The table that follows reports the distance to the site's neighbours, change in volume per atom and density of states near the Fermi level of 8 point defects in crystals that contain silicon, each calculated with PBE in the unnamed plane-wave code.

| crystal | crystal structure | defect | mean distance to neighbours (Å) | change in volume (%) | DOS within 0.4 eV of the Fermi level (states/eV per atom) |
|---|---|---|---|---|---|
| Si3Ge2SnC2 | P3m1 | N-doped, cell of 32 atoms | 1.68 | 2.42 | 0.114 |
| Si5Ge2SnC4 | P3m1 | 5% Ga | 2.14 | 0.55 | 0.120 |
| Si8GeC7 | Pm | 3.12% P | 1.87 | −0.15 | 0.121 |
| SiGe | Iba2 | As-doped, cell of 32 atoms | 2.50 | 0.21 | 0.209 |
| Co4NiSi10 | C2/m | 12.5% Pt | 2.48 | 2.44 | 0.268 |
| Co3Ni2Si10 | C2/m | 10% Al | 2.39 | 1.46 | 0.289 |
| NiPdSiGe | Pmn2_1 | As-doped, cell of 32 atoms | 2.61 | 1.00 | 0.338 |
| NiSi | Pnma | 25% Au | 2.66 | 10.31 | 0.372 |

The distance to the site's neighbours ranges from 1.68 Å for N-doped Si3Ge2SnC2 up to 2.66 Å for NiSi with 25% Au. As a rule, though not without exceptions, a higher density of states near the Fermi level goes along with a larger distance to the site's neighbours in this set. Compare Co3Ni2Si10 with 10% Al with As-doped SiGe. The density of states near the Fermi level is higher for Co3Ni2Si10 with 10% Al (0.289 states/eV per atom against 0.209 states/eV per atom), but the distance to the site's neighbours of Co3Ni2Si10 with 10% Al is smaller (2.39 Å against 2.50 Å). Of the entries, 3 crystals contain carbon, and their mean distance to the site's neighbours is 1.90 Å, whereas the remaining crystals average 2.53 Å.